Films that contain manganese: net spin moment per atom and density of states near the Fermi level

This table contains calculated values of net spin moment per atom and density of states near the Fermi level for 6 films that contain manganese. All calculations were done in SIESTA using PBEsol. The crystal structures had been relaxed with LDA before these calculations.

| crystal | crystal structure | film | net moment per atom (μB) | DOS within 0.2 eV of the Fermi level (states/eV per atom) |
|---|---|---|---|---|
| Mn2SO3(100) | – | 9 Å, S at the surface | 1.0 | 0.283 |
| Mn2SeO3(100) | – | 9 Å, Se at the surface | 1.0 | 0.399 |
| MnRhP4(110) | P2/m | 9.7 Å | 0.1 | 0.478 |
| MnBi(11-20) | NiAs type | 6.2 Å | 1.8 | 0.506 |
| TaMnGe4(100) | C2/m | 12.2 Å | 0.2 | 0.541 |
| MnS(110) | rock salt | 5.1 Å | 1.7 | 0.801 |

With 1.8 μB, MnBi(11-20) has the largest net spin moment per atom in the table, while MnRhP4(110) has the smallest, 0.1 μB. The values show no clear connection between density of states near the Fermi level and net spin moment per atom.